## Change in volume per atom and density of states near the Fermi level across point defects in crystals that contain indium

Here are 9 point defects in crystals that contain indium with their change in volume per atom and density of states near the Fermi level. The values come from PBE calculations run in VASP.

| crystal | crystal structure | defect | change in volume (%) | DOS within 0.4 eV of the Fermi level (states/eV per atom) |
|---|---|---|---|---|
| In2Ag | I4/mcm | 25% Cd | -1.638 | 0.40 |
| GaInBi2 | R-3m | Cd-doped, cell of 28 atoms | -0.436 | 0.58 |
| ScInCu2 | Heusler | Cd-doped, cell of 32 atoms | -0.092 | 0.41 |
| InNi3Bi | P-6m2 | Cd-doped, cell of 30 atoms | -0.006 | 0.71 |
| YInN2 | P4/mmm | Zr-doped, cell of 32 atoms | 0.388 | 0.08 |
| In3Sb2P | P3m1 | Sn-doped, cell of 24 atoms | 1.122 | 0.13 |
| In2FeS4 | spinel | Au-doped, cell of 28 atoms | 1.636 | 0.32 |
| GaIn4Te5 | R-3m | 20% Br | 4.241 | 0.35 |
| InN | rock salt | Se-doped, cell of 32 atoms | 5.871 | 0.05 |

Going up in density of states near the Fermi level, the change in volume per atom mostly goes down: a higher density of states near the Fermi level tends to come with a smaller change in volume per atom. One exception is Cd-doped InNi3Bi compared with In2Ag with 25% Cd: the density of states near the Fermi level of Cd-doped InNi3Bi is higher (0.71 states/eV per atom against 0.40 states/eV per atom), but its change in volume per atom is larger, at -0.006 % against -1.638 %. GaIn4Te5 with 20% Br and Zr-doped YInN2 are another exception: GaIn4Te5 with 20% Br has the higher density of states near the Fermi level (0.35 states/eV per atom against 0.08 states/eV per atom), but its change in volume per atom is larger (4.241 % against 0.388 %). The change in volume per atom ranges from -1.638 % for In2Ag with 25% Cd up to 5.871 % for Se-doped InN.